Density, formation energy and lattice parameter a of crystals of space group Pm-3

For 9 crystals of space group Pm-3, the density, formation energy and lattice parameter a were calculated with MACE-MPA-0. The calculations were done in MACE. The table shows the results.

| crystal | density (g/cm³) | formation energy (eV/atom) | a (Å) |
|---|---|---|---|
| V6FeGe | 7.08 | -0.2354 | 4.6691 |
| V6AuSi | 8.04 | -0.2470 | 4.7851 |
| Nb6GaSn | 8.47 | -0.1858 | 5.2677 |
| V6OsGe | 8.83 | -0.3375 | 4.7461 |
| Cr6GaPb | 9.08 | 0.3080 | 4.7582 |
| CaMgPt6O8 | 11.53 | -1.0783 | 5.8108 |
| SrMgPt6O8 | 11.75 | -1.0817 | 5.8410 |
| BaMgPt6O8 | 11.95 | -1.0591 | 5.8759 |
| Hf6GaPb | 13.12 | -0.0845 | 5.5462 |

Most crystals with a higher density also show a larger lattice parameter a. This does not have to hold for every pair. Comparing V6OsGe and V6AuSi shows an exception. The density is higher for V6OsGe (8.83 g/cm³) than for V6AuSi (8.04 g/cm³). The lattice parameter a, however, is smaller for V6OsGe (4.7461 Å) than for V6AuSi (4.7851 Å). A mean lattice parameter a of 5.8426 Å is found for the 3 crystals that contain platinum. The remaining crystals give a mean of 4.9621 Å. The crystals CaMgPt6O8 5.8108 Å, SrMgPt6O8 5.8410 Å, BaMgPt6O8 5.8759 Å differ in only one element. This element moves down the group, and the lattice parameter a increases each time. The lattice parameter a ranges from 4.6691 Å for V6FeGe to 5.8759 Å for BaMgPt6O8.